**Computed values of electron affinity and minimum direct gap for films that contain tin**

For 10 films that contain tin, the electron affinity and minimum direct gap were obtained from PBEsol calculations carried out with SIESTA 5.4.2, and the results are collected in the following table. Before the calculations, the structures were relaxed with r2SCAN.

| crystal | crystal structure | film | electron affinity (eV) | minimum direct gap (eV) |
|---|---|---|---|---|
| NaSnP(11-20) | P6_3mc | 9.8 Å | 3.337 | 0.235 |
| GeSn(10-10) | wurtzite | 11.2 Å, H-capped | 3.832 | 0.431 |
| SrAlSnH(11-20) | P3m1 | 8.9 Å | 3.279 | 0.598 |
| Sn3TeSeS(11-20) | P3m1 | 8.5 Å | 3.674 | 1.149 |
| Ge3Sn(11-20) | R3m | 6.3 Å, H-capped | 3.345 | 1.484 |
| SrSnS2(010) | P2_1/c | 11.7 Å | 2.222 | 1.670 |
| BaSnS2(010) | P2_1/c | 18.1 Å | 1.807 | 1.903 |
| Si2Ge3Sn(100) | Pmn2_1 | 4.0 Å, H-capped | 2.826 | 2.102 |
| SnC(110) | zinc blende | 5.3 Å, H-capped | 2.375 | 2.605 |
| WSnO4(110) | I4_1md | 4.8 Å | 2.752 | 3.420 |

As a rule, those crystals whose electron affinity is larger have a minimum direct gap that is smaller. Not every crystal fits. WSnO4(110) has a larger electron affinity than BaSnS2(010) (2.752 eV against 1.807 eV), but a larger minimum direct gap (3.420 eV against 1.903 eV). The minimum direct gap is largest for WSnO4(110), with 3.420 eV, and smallest for NaSnP(11-20), with 0.235 eV.